Below are 7 crystals that contain zinc. Their minimum optical phonon frequency and density come from calculations with MACE-MPA-0 in MACE.

```
crystal      structure  min. optical phonon at Γ (cm⁻¹)  density (g/cm³)
Hf2Zn           I4/mmm                            104.3             11.9
ZnTeO4            P2/c                             87.0              6.1
MnZn2CdO4           Pm                             65.8              5.4
ZnHgO2            P3m1                             34.6              8.2
Zn3HgTe2Se2         Pm                             31.4              6.0
CaZn3S4           Amm2                             23.1              3.2
ZnCu2GeS4         Ama2                            −33.7              4.2
```

Crystals with a higher density mostly have a higher minimum optical phonon frequency as well. This is a trend, not a strict rule. ZnHgO2 does not fit the trend when compared with ZnTeO4. It has the higher density of the two (8.2 g/cm³ and 6.1 g/cm³). However, its minimum optical phonon frequency is lower (34.6 cm⁻¹ and 87.0 cm⁻¹). The highest minimum optical phonon frequency belongs to Hf2Zn, with 104.3 cm⁻¹. The lowest minimum optical phonon frequency belongs to ZnCu2GeS4, with −33.7 cm⁻¹. Any negative frequency in the table is really an imaginary one. It means that this form of the structure is not stable.